For 16 crystals of space group Cm we calculated the maximum zone-centre phonon frequency without LO shift, minimum optical phonon frequency and bulk modulus with PET-OMAD-S+D3(BJ), using UPET 0.3.1. The results are collected in the table below.

\begin{tabular}{lrrr}
\hline
crystal & max. phonon at Γ, no LO shift (cm⁻¹) & min. optical phonon at Γ (cm⁻¹) & bulk modulus (GPa) \\
\hline
In8Se5S3 & 298.2 & 32.6 & 35.3 \\
W4Te3Se5 & 300.3 & 29.4 & 69.9 \\
Al3Se2S & 471.2 & 53.2 & 37.8 \\
AlGa7As5P3 & 429.4 & 55.0 & 75.0 \\
YSc5GaN7 & 666.7 & 109.7 & 197.0 \\
AlGaInP3 & 434.2 & 71.3 & 79.8 \\
AlGaInN3 & 702.8 & 128.6 & 174.0 \\
Sc2AlGaN4 & 700.1 & 152.7 & 224.7 \\
W5Se4S6 & 419.0 & 55.8 & 74.6 \\
WMoTe2S2 & 409.0 & 135.9 & 88.9 \\
AlGaInAs3 & 355.1 & 52.6 & 66.1 \\
AlGaInSb3 & 318.7 & 42.3 & 52.0 \\
YAl4GaN6 & 786.1 & 106.8 & 177.1 \\
Sc5GaIn2N8 & 665.0 & 107.2 & 206.3 \\
Al2Ga3InN6 & 730.8 & 93.6 & 182.2 \\
YBi2SbS6 & 288.2 & 50.6 & 43.3 \\
\hline
\end{tabular}

The highest maximum zone-centre phonon frequency without LO shift in the table is that of YAl4GaN6 (786.1 cm⁻¹), and the lowest is that of YBi2SbS6 (288.2 cm⁻¹). A higher bulk modulus is, on the whole, accompanied by a higher maximum zone-centre phonon frequency without LO shift. This tendency is not without exceptions. W4Te3Se5 has a higher bulk modulus than Al3Se2S (69.9 GPa against 37.8 GPa), yet its maximum zone-centre phonon frequency without LO shift is lower (300.3 cm⁻¹ against 471.2 cm⁻¹). A further exception is Sc2AlGaN4: its bulk modulus of 224.7 GPa is higher than that of YAl4GaN6 (177.1 GPa), yet its maximum zone-centre phonon frequency without LO shift, 700.1 cm⁻¹, is lower than the 786.1 cm⁻¹ found for YAl4GaN6. The 6 crystals that contain nitrogen have a mean maximum zone-centre phonon frequency without LO shift of 708.6 cm⁻¹, compared with 372.3 cm⁻¹ for the remainder.